Computed maximum atomic spin moment and gap between filled and empty levels for point defects in crystals that contain chlorine

The table below has 12 point defects in crystals that contain chlorine in it. The columns are maximum atomic spin moment and gap between filled and empty levels. None of it is measured. It all comes from HSE06 runs in VASP 6.6.1. Before these runs, the structures had already been relaxed, using r2SCAN.

```
crystal      crystal structure                             defect  max. spin moment of an atom (μB)  gap between filled and empty levels (eV)
Cu2WP2Cl2                    –  Ta-doped, sheet, cell of 28 atoms                               0.2                                       1.0
CdHClO                  P6_3mc          P-doped, cell of 32 atoms                               0.3                                       0.0
ThCs2Cl6                 P-3m1       Cl vacancy, cell of 26 atoms                               0.3                                       1.4
PbCl2                     Pnma         Tl-doped, cell of 24 atoms                               0.4                                       0.8
Mg4AsBr3Cl2              P-62m                           12.5% Cu                               0.4                                       1.2
CaCl2                 fluorite         Te-doped, cell of 48 atoms                               0.4                                       1.0
Rb2SnBr3Cl3               Fmm2  Cl interstitial, cell of 37 atoms                               0.5                                       1.6
CsNiCl3               P6_3/mmc                             25% Cu                               1.6                                       2.6
CoH4Cl2O2                 C2/m                           12.5% Te                               2.7                                       1.3
CrClO                        –                     12.5% N, sheet                               2.9                                       1.5
Rb2MnCl6                 Fm-3m          I-doped, cell of 36 atoms                               3.4                                       1.3
MnH4Cl2O2                 C2/m         Br-doped, cell of 36 atoms                               4.6                                       5.0
```

- For the maximum atomic spin moment, the two ends are Br-doped MnH4Cl2O2 at 4.6 μB and Ta-doped Cu2WP2Cl2 at 0.2 μB.
- Now compare the gap between filled and empty levels with the maximum atomic spin moment. A larger gap between filled and empty levels mostly comes with a larger maximum atomic spin moment.
- Here's an exception. The gap between filled and empty levels of the Cl interstitial in Rb2SnBr3Cl3, 1.6 eV, is larger than the 1.3 eV of I-doped Rb2MnCl6. Even so, the maximum atomic spin moment of the Cl interstitial in Rb2SnBr3Cl3 is smaller: 0.5 μB, where I-doped Rb2MnCl6 has 3.4 μB.
- There are 4 crystals here that contain oxygen. On average their maximum atomic spin moment is 2.6 μB, against 0.9 μB for the remaining ones.